Listed here are 9 crystals of three elements together with their shear modulus, minimum optical phonon frequency and mean nearest-neighbour distance. The calculations used PET-MAD-S 1.6+D3(BJ) as implemented in UPET.

| crystal | structure | shear modulus (GPa) | min. optical phonon at Γ (cm⁻¹) | mean nearest-neighbour distance (Å) |
|---|---|---|---|---|
| HfTiBr8 | P2 | 7.9 | 34.46 | 2.4708 |
| Hg4Te3Se | R3m | 10.1 | 12.22 | 2.7668 |
| Ga5InTe6 | Cm | 15.7 | 42.72 | 2.5773 |
| HfPtSe4 | C2/m | 16.2 | 31.86 | 2.5691 |
| LaTeCl | P6_3mc | 18.3 | 43.30 | 3.0166 |
| GaInS2 | Pm | 20.0 | 55.50 | 2.3669 |
| MoPBr | P6_3mc | 32.7 | 26.38 | 2.4787 |
| Ga4InAs5 | I-4 | 37.4 | 79.44 | 2.4613 |
| ScInO3 | R32 | 77.5 | 170.40 | 2.0911 |

Of all entries, ScInO3 has the highest shear modulus (77.5 GPa) and HfTiBr8 the lowest (7.9 GPa). As a rule, the entries with a higher shear modulus are also those with a higher minimum optical phonon frequency. MoPBr and Ga5InTe6 go against this: MoPBr has the higher shear modulus of the two (32.7 GPa against 15.7 GPa), yet its minimum optical phonon frequency is lower, 26.38 cm⁻¹ against 42.72 cm⁻¹. For the 4 entries that contain indium, the mean shear modulus comes to 37.6 GPa, while the rest come to 17.0 GPa.